**Calculated ionisation energy, electron affinity and minimum direct gap of films that contain barium**

This table gives the ionisation energy, electron affinity and minimum direct gap for 7 films that contain barium. The values come from calculations with HSE06, done in VASP 6.6.1. The crystal structures had been relaxed with r2SCAN before these calculations.

| crystal | crystal structure | film | ionisation energy (eV) | electron affinity (eV) | minimum direct gap (eV) |
|---|---|---|---|---|---|
| Ba2Si(111) | antifluorite | 9.3 Å | 2.216 | 1.69 | 0.9 |
| BaAlGeF(101) | P4/nmm | 7.7 Å | 2.329 | 1.97 | 0.4 |
| BaSrO2(11-20) | P-6m2 | 5.5 Å | 2.997 | 1.28 | 1.7 |
| BaAgAs(11-20) | P6_3/mmc | 9.1 Å | 3.635 | 2.66 | 1.0 |
| BaAgBi(11-20) | P6_3/mmc | 9.8 Å | 3.797 | 2.94 | 0.9 |
| BaCdPF(100) | P4/nmm | 13.1 Å | 4.011 | 2.20 | 1.8 |
| BaCeO3(001) | Pnma | 12.4 Å | 6.089 | 2.04 | 4.0 |

As a tendency, the ionisation energy is higher in crystals whose minimum direct gap is larger. This does not hold for every pair. The tendency fails for BaSrO2(11-20) and BaAgBi(11-20). Of the two, BaSrO2(11-20) has the larger minimum direct gap, with 1.7 eV against 0.9 eV. But the ionisation energy of BaSrO2(11-20) is lower: 2.997 eV against 3.797 eV. Of all crystals in the table, BaCeO3(001) has the highest ionisation energy, at 6.089 eV. The lowest ionisation energy belongs to Ba2Si(111), at 2.216 eV.